## The maximum gap near the Fermi level and substitution energy of zinc-doped crystals from calculation

I ran PBE calculations in VASP 6.6.1 for 20 zinc-doped crystals, and the table gives their maximum gap near the Fermi level and substitution energy.

| crystal | crystal structure | defect | max. gap near the Fermi level (eV) | substitution energy (eV) |
|---|---|---|---|---|
| ScGaCu2O4 | P-3m1 | Zn-doped, cell of 32 atoms | 1.445 | 1.527 |
| LiTaO3 | R3c | Zn-doped, cell of 40 atoms | 3.453 | 3.359 |
| Ga4GeO8 | C2/m | Zn-doped, cell of 26 atoms | 1.926 | 2.912 |
| CuAg3Cl4 | P-43m | Zn-doped, cell of 32 atoms | 0.350 | -0.160 |
| LiRhO2 | Fd-3m | Zn-doped, cell of 32 atoms | 0.252 | 2.947 |
| NaLiNb2O6 | R3 | Zn-doped, cell of 40 atoms | 2.770 | 2.690 |
| RbAlF4 | P4/mbm | Zn-doped, cell of 24 atoms | 6.497 | 7.703 |
| AlInS3 | R32 | Zn-doped, cell of 30 atoms | 1.356 | 1.074 |
| ScAl2GaS6 | R3 | Zn-doped, cell of 30 atoms | 1.544 | 2.409 |
| NaLiAl2O4 | Pc | Zn-doped, cell of 32 atoms | 2.912 | 3.545 |
| Sc2AlInN4 | C2/m | Zn-doped, cell of 32 atoms | 1.724 | 3.444 |
| YScInN3 | Imm2 | Zn-doped, cell of 30 atoms | 1.236 | 1.033 |
| MgGeO3 | R-3 | Zn-doped, cell of 40 atoms | 3.331 | 2.912 |
| Sb2Te2S | – | Zn-doped, sheet, cell of 30 atoms | 0.944 | 0.304 |
| Mg2Al3GaO8 | C2/m | Zn-doped, cell of 28 atoms | 3.018 | 3.077 |
| Al3GaAs3P | R3m | Zn-doped, cell of 32 atoms | 1.286 | 0.908 |
| HgTe | P3_221 | Zn-doped, cell of 24 atoms | 0.607 | -0.362 |
| ScAlO3 | R32 | Zn-doped, cell of 40 atoms | 4.210 | 5.647 |
| CdS | NiAs type | Zn-doped, cell of 36 atoms | 0.566 | 0.211 |
| RbCuTe | P4/nmm | Zn-doped, +1% biaxial strain in the (001) plane, cell of 24 atoms | 0.210 | 0.200 |

In this set, Zn-doped RbAlF4 has the highest substitution energy and Zn-doped HgTe the lowest substitution energy, with values of 7.703 eV and -0.362 eV. Where the substitution energy is higher, the maximum gap near the Fermi level is mostly larger too. Against this trend, Zn-doped LiRhO2 has a maximum gap near the Fermi level of 0.252 eV, which is smaller than the 1.356 eV of Zn-doped AlInS3, although its substitution energy of 2.947 eV is higher than the 1.074 eV of Zn-doped AlInS3. I split the table into the 3 crystals that contain tellurium and the others. The mean substitution energy is 0.047 eV in the first group and 2.661 eV in the second. The defects carry no charge, and each energy is for exchange of atoms with the pure elements.